Table of formation energy, volume per atom and density for crystals of space group I-4m2

The table lists the formation energy, volume per atom and density of 7 crystals of space group I-4m2, calculated with PET-MAD-S 1.6 in UPET.

```
crystal    formation energy (eV/atom)  volume per atom (Å³)  density (g/cm³)
Si3Ge2C                        0.3516                17.649             3.79
Zn5SeS4                       -0.9885                20.186             4.39
ScGeSbS4                      -0.8479                22.087             3.95
SnPb                           0.1255                30.255             8.94
ZnHg2Te3                      -0.3313                33.023             7.12
Hg3Pb2Se5                     -0.3195                33.383             7.02
K5BaSrSb3                     -0.8000                43.214             3.02
```

Within this set, the formation energy does not follow the density in any recognizable way. No crystal in the table exceeds the density of SnPb, which is 8.94 g/cm³. None falls below that of K5BaSrSb3, which is 3.02 g/cm³.